**Computed transverse speed of sound, density and minimum optical phonon frequency for a set of crystals of space group C2/m that contain carbon**

The following table holds the transverse speed of sound, density and minimum optical phonon frequency of 13 crystals of space group C2/m that contain carbon. The values come from calculations in UPET with PET-OMat-S. The mean atomic mass follows from the chemical formula and is not a result of the calculations.

| crystal | transverse speed of sound (km/s) | density (g/cm³) | min. optical phonon at Γ (cm⁻¹) | mean atomic mass (u) |
|---|---|---|---|---|
| HfTi5W2C8 | 4.6 | 8.7 | 69 | 55.10 |
| Cr6C5 | 4.8 | 6.1 | 175 | 33.82 |
| ZrHf2MoC4 | 4.2 | 10.2 | 113 | 74.02 |
| Hf6C5 | 3.5 | 12.5 | 135 | 102.82 |
| Zr2HfCN2 | 4.1 | 9.0 | 101 | 66.83 |
| Al8Si3C3 | 3.6 | 2.5 | -87 | 24.01 |
| Hf2TaNb2C5 | 4.0 | 11.1 | 124 | 78.38 |
| Ti6CN5 | 5.6 | 5.3 | 183 | 30.77 |
| Ti4CN3 | 5.7 | 5.2 | 194 | 30.69 |
| ZrVC2 | 4.8 | 6.3 | 109 | 41.55 |
| ZrTa3C4 | 3.9 | 12.2 | 91 | 85.26 |
| Ta5CrC6 | 3.5 | 13.0 | -84 | 85.73 |
| TaV2WC4 | 4.0 | 10.7 | -99 | 64.34 |

In most cases, a higher transverse speed of sound goes with a lower density. Compared with Al8Si3C3, HfTi5W2C8 has a higher transverse speed of sound (4.6 km/s against 3.6 km/s) but a density that is higher (8.7 g/cm³ against 2.5 g/cm³). This pair runs against the tendency. The mean transverse speed of sound is 5.3 km/s among the 3 crystals that contain titanium and 4.0 km/s among the others. Imaginary phonon frequencies are reported in the table as negative values. Where they occur, the structure is not stable in this form.